For 16 crystals that contain tungsten, the minimum direct gaps shown below come from calculations with PBE0@PBE, run in GPAW 26.7.0. The atoms sit where a prior relaxation with PBE+D3(BJ) placed them. No calculation was needed for the mean atomic mass, which the formula determines.

\begin{tabular}{lrr}
\hline
crystal & minimum direct gap (eV) & mean atomic mass (u) \\
\hline
WMoS4 (Pmma) & 2.648 & 68 \\
WMoTe4 (Cm) & 2.034 & 132 \\
WMoSe4 (P-3m1) & 2.632 & 99 \\
WMo3S8 (Pmm2) & 2.600 & 61 \\
WMo3Se3S5 (Pm) & 2.329 & 72 \\
WMoS4 (P-3m1) & 2.910 & 68 \\
W2Mo2SeS7 (Pm) & 2.674 & 72 \\
WTeSe (P6\_3mc) & 2.476 & 130 \\
WMoS4 (C2/m) & 2.776 & 68 \\
W2SeS3 (Cm) & 2.679 & 90 \\
W4Se7S (Cm) & 2.340 & 110 \\
WMoO4 (Cm) & 2.820 & 57 \\
WMoSe4 (P-6m2) & 2.647 & 99 \\
W2Mo2TeSe7 (Pm) & 2.114 & 103 \\
W2SeS3 (C2/m) & 2.646 & 90 \\
WMoTe2S2 (P3m1) & 2.585 & 100 \\
\hline
\end{tabular}

By and large, the larger the minimum direct gap, the lower the mean atomic mass. The tendency has exceptions, among them W2SeS3 (Cm) and WMo3S8. Although the minimum direct gap of W2SeS3 (Cm) is larger, at 2.679 eV against 2.600 eV, its mean atomic mass is higher: 90 u against 61 u. A further case is WMoSe4 (P-3m1) set beside WMo3Se3S5. Here the larger minimum direct gap belongs to WMoSe4 (P-3m1), 2.632 eV against 2.329 eV, yet WMoSe4 (P-3m1) comes out with a mean atomic mass of 99 u, which is higher than the 72 u of WMo3Se3S5. Split the table in two. The 4 crystals that contain tellurium average 2.302 eV in minimum direct gap, the remainder 2.642 eV. Looking at minimum direct gap alone, WMoS4 (P-3m1) leads with 2.910 eV, and WMoTe4 trails with 2.034 eV.